Here we collect 7 crystals that contain oxygen. For each one the table gives the effective hole mass and minimum direct gap, calculated with LDA+U using Quantum ESPRESSO. The geometries come from an earlier relaxation with PBEsol.

| crystal | structure | hole mass (mₑ) | minimum direct gap (eV) |
|---|---|---|---|
| LiZnPO4 | I-4 | 2.7 | 5.093 |
| TiSi2O6 | C2 | 2.7 | 4.498 |
| BaZr2O5 | C2/m | 3.5 | 3.316 |
| ZnCr2O4 | I4_1/amd | 2.0 | 2.028 |
| ZrTiPb2O6 | P4/mmm | 0.4 | 2.013 |
| GaInCu2O4 | P-3m1 | 2.0 | 1.715 |
| ZrTiSn2O6 | P4/mmm | 0.3 | 1.537 |

On the whole, a larger effective hole mass goes with a larger minimum direct gap in this table. Expect some exceptions. The tendency does not hold for BaZr2O5 and LiZnPO4. The effective hole mass of BaZr2O5 is 3.5 mₑ and that of LiZnPO4 is 2.7 mₑ, but the minimum direct gap of BaZr2O5 (3.316 eV) is smaller than that of LiZnPO4 (5.093 eV). The largest minimum direct gap in the table belongs to LiZnPO4 (5.093 eV). The smallest minimum direct gap belongs to ZrTiSn2O6 (1.537 eV).